Listed below are the distance to the site's neighbours and change in volume per atom of 13 point defects in crystals that contain potassium. All values are calculated, with MACE-MPA-0+D3(BJ) as the method and MACE as the program.

```
crystal	crystal structure	defect	mean distance to neighbours (Å)	change in volume (%)
KCl	rock salt	12.5% O	2.9015	-4.2
RbKIBr	P4/mmm	25% Ba	3.3735	-3.1
KBiF6	P4_2/mcm	Sb-doped, cell of 32 atoms	1.9230	-1.0
KAlGeO4	P31c	16.7% Si	1.6377	-0.9
KLi2AgF4	I-4	Mg-doped, cell of 32 atoms	1.9830	-0.8
K2CO3	C2/c	8.33% B	1.3925	0.1
KBr	R-3m	Te-doped, −2.4% biaxial strain in the (111) plane, cell of 32 atoms	3.3030	0.4
KAlSiO4	P6_3	12.5% N	1.7231	1.4
K2O	P-3	N-doped, cell of 27 atoms	2.8046	1.5
K3NaCr2O8	P-3m1	4.17% Br	2.3200	2.7
K2TiF6	P-3m1	Tl-doped, cell of 27 atoms	2.9859	2.7
KYS2	R-3m	25% As	2.9156	2.8
KNaGeF6	F-43m	16.7% O	1.8463	3.6
```

Among all entries, the change in volume per atom is largest for KNaGeF6 with 16.7% O, with 3.6 %, and smallest for KCl with 12.5% O, with -4.2 %. No clear relation between change in volume per atom and distance to the site's neighbours is apparent in this table.